Calculations with PBEsol in VASP supplied the mean nearest-neighbour distance, degree of spin polarisation near the Fermi level and formation energy of the 11 crystals that contain samarium shown in the table.

```
crystal           structure  mean nearest-neighbour distance (Å)  degree of spin polarisation (%)  formation energy (eV/atom)
SmNiO3     cubic perovskite                                2.019                            87.04                      -2.038
SmCuO3     cubic perovskite                                2.041                            85.41                      -1.844
SmAgO3     cubic perovskite                                2.163                            91.29                      -1.365
SmAuO3     cubic perovskite                                2.196                            92.25                      -1.290
SmMn2AlAs              I4mm                                2.542                            56.27                      -0.360
SmCd              CsCl type                                3.302                            87.25                      -0.349
SmB5C                  P4mm                                1.792                            91.37                      -0.341
SmGa2FeNi             I-4m2                                2.518                            48.84                      -0.331
LaSm              CsCl type                                3.527                            82.08                       0.092
CeSm                 P4/mmm                                3.331                            49.44                       0.162
SmFe2Pb2             I4/mmm                                2.770                            71.73                       0.178
```

Of all entries, the highest formation energy belongs to SmFe2Pb2 (0.178 eV/atom) and the lowest formation energy to SmNiO3 (-2.038 eV/atom). In most pairs of crystals, the one whose formation energy is higher also has the larger mean nearest-neighbour distance.

One departure from the trend concerns SmB5C and SmAgO3. The formation energy is -0.341 eV/atom for SmB5C and -1.365 eV/atom for SmAgO3, while the mean nearest-neighbour distance is 1.792 Å and 2.163 Å respectively, so the mean nearest-neighbour distance of SmB5C is smaller. The tendency is also broken by SmGa2FeNi and SmCd, since the higher formation energy belongs to SmGa2FeNi (-0.331 eV/atom, against -0.349 eV/atom for SmCd) while SmGa2FeNi has the smaller mean nearest-neighbour distance (2.518 Å, against 3.302 Å).